Films with (110) faces: ionisation energy and band gap

The table below lists the ionisation energy and band gap of 8 films with (110) faces, all of which I calculated with RPBE in VASP. The structures used here had been relaxed beforehand with PBEsol, not with the method of the calculations themselves.

| crystal | crystal structure | film | ionisation energy (eV) | band gap (eV) |
|---|---|---|---|---|
| AlSb(110) | zinc blende | 13.1 Å | 4.75 | 0.653 |
| AlAs(110) | zinc blende | 10.0 Å | 5.26 | 0.789 |
| GaAs(110) | zinc blende | 14.1 Å | 4.81 | 0.832 |
| CdTe(110) | – | 14 Å, Te at the surface | 5.15 | 1.404 |
| BN(110) | zinc blende | 6.4 Å | 6.40 | 2.275 |
| ZrO2(110) | I4_1/amd | 4.2 Å | 5.13 | 2.763 |
| ZrHfO4(110) | I4_1/a | 3.6 Å | 5.93 | 3.731 |
| PbCl2(110) | fluorite | 4.9 Å | 6.72 | 3.739 |

On the whole, the ionisation energy is higher where the band gap is larger. ZrO2(110) has a larger band gap than AlAs(110) (2.763 eV against 0.789 eV), yet its ionisation energy is lower: 5.13 eV against 5.26 eV. Of the crystals listed, PbCl2(110) has the highest ionisation energy, 6.72 eV, and AlSb(110) the lowest, 4.75 eV.